# Density and band gap in a set of crystals of three elements

This table gathers calculated density and band gap for 12 crystals of three elements. The calculations were done in SIESTA with PW91. With PW91, calculated band gaps tend to come out smaller than the measured values.

| crystal | density (g/cm³) | band gap (eV) |
|---|---|---|
| Na5LiF6 (P-3m1) | 2.7 | 6.2 |
| K5LiF6 (P-3m1) | 2.5 | 6.0 |
| LaScO3 (R-3c) | 5.7 | 4.0 |
| MgZnTe2 (Pmn2_1) | 4.4 | 1.6 |
| K2NiO2 (I4/mmm) | 2.8 | 0.8 |
| Al2NiRu (I4/mmm) | 6.9 | 0.0 |
| Ni3Cu3Sn2 (R-3m) | 9.1 | 0.0 |
| Cr2TeSe (P-3m1) | 5.9 | 0.0 |
| Zr3Ti3N4 (Cm) | 6.0 | 0.0 |
| WMoO5 (I4mm) | 4.8 | 0.0 |
| Zr3Hf3N4 (Cm) | 10.0 | 0.0 |
| CuPd2Sn (P-6m2) | 8.8 | 0.0 |

Zr3Hf3N4 has the highest density here, 10.0 g/cm³, while K5LiF6 has the lowest density, 2.5 g/cm³. The band gap and the density mostly move in opposite directions here. LaScO3 and K2NiO2 go against this. Although LaScO3 has the larger band gap of the two, 4.0 eV against 0.8 eV, its density is higher, 5.7 g/cm³ against 2.8 g/cm³.